Calculated density, minimum direct gap and volume per atom of crystals that contain tungsten

Calculations with r2SCAN in the unnamed code have now been completed for 9 crystals that contain tungsten, and the table presents the resulting density, minimum direct gap and volume per atom.

```
crystal,structure,density (g/cm³),minimum direct gap (eV),volume per atom (Å³)
TiWO5,Pmn2_1,5.619,2.1,13.159
MgZn2WO6,I4/m,6.689,2.3,10.797
WMoO6,P4mm,5.556,0.5,14.039
LiWAsO6,Imma,5.060,3.1,13.188
In2WO6,P4_2/mnm,7.624,2.0,12.329
W3MoS12,P4,4.255,1.1,25.173
Ti2RuWO8,Cm,5.805,0.6,12.124
Mg2CdWO6,Imm2,4.914,2.2,14.898
WTeO6,P4/mmm,6.285,1.4,13.456
```

Crystals with a larger volume per atom tend to have a lower density, although the relation is not strict. One departure from the trend concerns WTeO6 and TiWO5. With a volume per atom of 13.456 Å³, WTeO6 lies above TiWO5 at 13.159 Å³, but its density, 6.285 g/cm³, is higher than that of TiWO5, 5.619 g/cm³. Although WTeO6 has the larger volume per atom, it is the denser of the two because its atoms are heavier on average, at 51 u against 45 u for TiWO5. In2WO6 and Ti2RuWO8 show that a similar volume per atom need not imply a similar density: their volumes per atom are 12.329 Å³ and 12.124 Å³, their densities 7.624 g/cm³ and 5.805 g/cm³. The density ranges from 4.255 g/cm³ for W3MoS12 to 7.624 g/cm³ for In2WO6.

Whether every one of these crystals can be prepared is not shown by calculations of this kind, and some exist only on paper.